Using r2SCAN+D3(BJ) as implemented in the unnamed code, the band gap and volume per atom were computed for 13 crystals of three elements. The table summarizes these values.

```
crystal           band gap (eV)  volume per atom (Å³)
MoSnO5 (Amm2)             0.000                 13.82
Pt3Te4Se2 (C2/m)          0.000                 23.86
Zr3Te5Se (R3)             0.000                 30.09
Bi2TeSe2 (R3m)            0.639                 30.87
HfSn3S8 (P-3m1)           1.018                 22.98
Na3V6N11 (P4bm)           1.035                 13.60
Zr3Hf2S10 (C2/m)          1.207                 22.58
BiTeF (P6_3mc)            1.323                 27.00
HfSnS4 (P-3m1)            1.386                 22.70
Ga3InS4 (P3m1)            1.763                 22.63
ZnGe2H6 (P2_1/c)          2.849                 13.24
ZnGa2O4 (spinel)          3.308                 10.23
LiNbO3 (R-3)              4.419                 10.94
```

As a rule, though not without exceptions, the crystals whose volume per atom is larger are those whose band gap is smaller. A case that does not fit is that of BiTeF and MoSnO5. The volume per atom is 27.00 Å³ for BiTeF and 13.82 Å³ for MoSnO5, and the band gap is 1.323 eV and 0.000 eV, so the crystal with the larger volume per atom here has the larger band gap.

Likewise, HfSnS4 has a larger volume per atom than Na3V6N11 (22.70 Å³ and 13.60 Å³, respectively), and yet its band gap is larger, with 1.386 eV compared with 1.035 eV. Of the crystals listed, 3 contain oxygen. Their mean volume per atom is 11.66 Å³, while the mean for all others is 22.95 Å³. The largest volume per atom in the table belongs to Bi2TeSe2 (30.87 Å³), while ZnGa2O4 has the smallest (10.23 Å³).